Volume per atom and width of the top valence band in a set of crystals with the zinc-blende structure

The table lists the volume per atom and width of the top valence band of 8 crystals with the zinc-blende structure. All values were calculated with LDA in the unnamed plane-wave code.

| crystal | volume per atom (Å³) | top valence band width (eV) |
|---|---|---|
| BN | 5.74 | 6.8 |
| ZnSe | 21.57 | 3.0 |
| CdSe | 27.10 | 2.4 |
| BP | 11.32 | 5.7 |
| BeTe | 21.42 | 3.4 |
| BAs | 13.25 | 5.4 |
| CdTe | 32.91 | 2.4 |
| BeSe | 16.40 | 3.5 |

In the series BN 6.8 eV, BP 5.7 eV, BAs 5.4 eV, one element is replaced by the next one down its group. The width of the top valence band decreases with each step. As a rule, a larger volume per atom goes with a smaller width of the top valence band in this table. The mean width of the top valence band is 6.0 eV for the 3 crystals that contain boron. It is 2.9 eV for all other crystals.